The following density, lattice parameter a and minimum direct gap of 9 crystals of space group I-4m2 that contain selenium were calculated with the unnamed code at the HSE06 level. Values of mean atomic mass come from the chemical formula rather than from the calculations.

| crystal | density (g/cm³) | a (Å) | minimum direct gap (eV) | mean atomic mass (u) |
|---|---|---|---|---|
| ZnCd4Te4Se | 5.605 | 4.523 | 1.5 | 110.44 |
| Cd3Hg2SeS4 | 5.960 | 4.211 | 1.0 | 94.56 |
| Zn3Hg2SeS4 | 5.858 | 3.985 | 1.2 | 80.45 |
| Mg2Cd3Se5 | 4.645 | 4.298 | 2.2 | 78.07 |
| Mg2Zn2HgSe5 | 5.020 | 4.161 | 1.9 | 77.48 |
| Zn3Cd2SeS4 | 4.608 | 3.981 | 2.3 | 62.82 |
| Al2CuAsSe2 | 4.355 | 3.960 | 1.8 | 58.40 |
| Mg2Zn3SeS4 | 3.465 | 3.932 | 3.5 | 45.20 |
| Zn3Be2SeS4 | 3.852 | 3.698 | 3.9 | 42.14 |

Where the lattice parameter a is larger, the mean atomic mass is mostly higher too. The tendency does not hold for Mg2Cd3Se5 and Cd3Hg2SeS4. With a larger lattice parameter a (4.298 Å against 4.211 Å), Mg2Cd3Se5 still has a lower mean atomic mass (78.07 u against 94.56 u).

The lattice parameter a of ZnCd4Te4Se, 4.523 Å, is the largest lattice parameter a listed, while that of Zn3Be2SeS4, 3.698 Å, is the smallest lattice parameter a. For the 4 crystals that contain cadmium, the mean lattice parameter a comes to 4.253 Å, while the other crystals give 3.947 Å.